## Calculated volume per atom and density of crystals of space group R-3m

The table lists the volume per atom and density of 17 crystals of space group R-3m, calculated with PBE in the unnamed plane-wave code. The mean atomic mass follows from the formula alone and does not come from the calculations.

| crystal | volume per atom (Å³) | density (g/cm³) | mean atomic mass (u) |
|---|---|---|---|
| OsI | 19.8 | 13.3 | 159 |
| HfB2 | 11.7 | 9.4 | 67 |
| Al2Cd3P4 | 25.9 | 3.7 | 57 |
| NaSr | 48.6 | 1.9 | 55 |
| CsBr2 | 50.4 | 3.2 | 98 |
| Mo | 16.5 | 9.7 | 96 |
| Tl3S2 | 28.9 | 7.8 | 135 |
| Pd2Bi2Te | 25.7 | 9.8 | 152 |
| Sn4Se3 | 29.8 | 5.7 | 102 |
| Sc2Ta3O | 17.0 | 10.6 | 108 |
| Ta3Si2 | 17.5 | 11.4 | 120 |
| Sn3P2 | 24.5 | 5.7 | 84 |
| ZnBr | 25.0 | 4.8 | 73 |
| SbSe5 | 29.4 | 4.9 | 86 |
| Ga2As3 | 20.5 | 5.9 | 73 |
| Li3YPdIr3 | 15.2 | 10.8 | 99 |
| W3N2 | 11.5 | 16.8 | 116 |

On the whole, the volume per atom and the density move in opposite directions, with a larger volume per atom mostly matching a lower density. A departure from this pattern appears for OsI and HfB2. The volume per atom is larger for OsI (19.8 Å³) than for HfB2 (11.7 Å³), yet the density is higher for OsI (13.3 g/cm³) than for HfB2 (9.4 g/cm³). OsI is denser than HfB2 despite a larger volume per atom. Its mean atomic mass is 159 u, whereas that of HfB2 is 67 u. Density is the ratio of mean atomic mass to volume per atom. The greater mass of OsI therefore explains its higher density. A similar volume per atom does not guarantee a similar density. HfB2 and W3N2 have a volume per atom of 11.7 Å³ and 11.5 Å³ but a density of 9.4 g/cm³ and 16.8 g/cm³. CsBr2 shows the largest volume per atom, 50.4 Å³. At the other end, W3N2 has the smallest volume per atom, 11.5 Å³.